Calculations with PBEsol in the unnamed code supply the elastic constant C33 and elastic constant C44 of 10 crystals of space group P4/nmm, and the table collects the results.

```
crystal     C33 (GPa)  C44 (GPa)
NbPd              297         93
TaAlN             130         21
LiAlSi             82         21
YScSb             158         40
ZrNbN2            637         85
LaMnAs             46         33
WSiAs             313         99
TaCrN             553        137
NiPd2IrGe2        307         25
YMnAl             111         18
```

On the whole, the elastic constant C33 and the elastic constant C44 rise together: where the elastic constant C33 is higher, the elastic constant C44 is mostly higher too, with some exceptions. A counterexample is provided by TaAlN, whose elastic constant C33 of 130 GPa is higher than the 46 GPa of LaMnAs, while its elastic constant C44 (21 GPa) is nevertheless lower than the 33 GPa of LaMnAs. The same reversal appears when ZrNbN2 is compared with WSiAs. The elastic constant C33 of ZrNbN2, 637 GPa, is higher than that of WSiAs, 313 GPa, whereas the elastic constant C44 of ZrNbN2 is lower, at 85 GPa against 99 GPa. The elastic constant C44 ranges from 18 GPa for YMnAl up to 137 GPa for TaCrN, so these two crystals mark the lowest and the highest elastic constant C44 in the table.